Below are 10 crystals that contain bismuth with their density and volume per atom. We computed them with r2SCAN, using GPAW. Unlike the other columns, the mean atomic mass follows directly from the formula.

```
crystal        structure  mean atomic mass (u)  density (g/cm³)  volume per atom (Å³)
B12BiSb2As3P6         Pm                  41.4             5.00                 13.75
YBi3Cl12           Im-3m                  71.3             3.07                 38.54
K3Bi            P6_3/mmc                  81.6             3.01                 44.98
Al2BiAs             P3m1                  84.5             5.14                 27.29
BiSbSeO2            Cmmm                  88.3             8.22                 17.85
AgBiS2              R-3m                  95.2             7.09                 22.29
Cu3BiTe4            Fmm2                 113.8             6.60                 28.60
Bi3As5Te6             Pm                 126.2             6.92                 30.29
PtBi           NiAs type                 202.0            14.55                 23.06
HgBi3             I4/mmm                 206.9            11.48                 29.94
```

The highest density is found for PtBi (14.55 g/cm³), the lowest density for K3Bi (3.01 g/cm³). Where the mean atomic mass is higher, the density is usually higher too. K3Bi and B12BiSb2As3P6 break the trend. With 81.6 u, the mean atomic mass of K3Bi is higher than the 41.4 u of B12BiSb2As3P6. The density of K3Bi is lower, though: 3.01 g/cm³ against 5.00 g/cm³. For K3Bi, the volume per atom is 44.98 Å³. For B12BiSb2As3P6, it is 13.75 Å³. Because density is mean atomic mass divided by volume per atom, this extra room makes K3Bi the less dense one despite its heavier atoms.